### Formation energy, density and mean nearest-neighbour distance in crystals of three elements

For 16 crystals of three elements, the formation energy, density and mean nearest-neighbour distance given below were calculated with PBEsol using VASP. Mean atomic masses derive from the formulas, not from the calculations.

```
crystal	structure	formation energy (eV/atom)	mean atomic mass (u)	density (g/cm³)	mean nearest-neighbour distance (Å)
Y3Al4Ni	Im-3m	-0.192	54.17	4.4	2.99
PdPtPb8	C222	-0.122	195.91	12.1	2.87
AlIn2Sb3	Pm	-0.078	103.65	5.3	2.73
HgZnTe2	R3m	-0.252	130.29	6.9	2.68
In7Sb3P4	R3m	-0.092	92.35	5.3	2.62
Co4Ag5Sn3	P3m1	0.172	94.27	10.0	2.59
FeCoTe2	Imm2	-0.063	92.49	9.0	2.53
HfTiSi2	P2_1/m	-0.856	70.63	7.5	2.52
AlCuPt	half-Heusler	-0.255	95.20	10.3	2.46
Pd3Pt5Se8	P1	-0.300	120.40	10.2	2.43
Al7Si7Ge2	P3m1	0.293	33.17	2.5	2.41
Nb4C3N	Pm-3m	-0.785	52.71	8.0	2.22
Cu2SiS3	Cc	-0.497	41.89	4.1	2.17
YScO3	Pnma	-3.667	36.37	5.0	2.11
HfGeO4	P2_12_12	-2.637	52.52	8.2	1.92
TaHO3	R-3	-1.884	45.99	6.8	1.62
```

Among these crystals the mean nearest-neighbour distance is largest for Y3Al4Ni (2.99 Å) and smallest for TaHO3 (1.62 Å). In most cases the mean nearest-neighbour distance is larger where the mean atomic mass is higher. Although the mean atomic mass of Pd3Pt5Se8 is higher than that of Y3Al4Ni (120.40 u against 54.17 u), its mean nearest-neighbour distance is smaller (2.43 Å against 2.99 Å). The comparison of HfGeO4 with Al7Si7Ge2 also runs counter to the tendency. The mean atomic mass of HfGeO4 is higher (52.52 u against 33.17 u), while its mean nearest-neighbour distance (1.92 Å) is smaller than that of Al7Si7Ge2 (2.41 Å).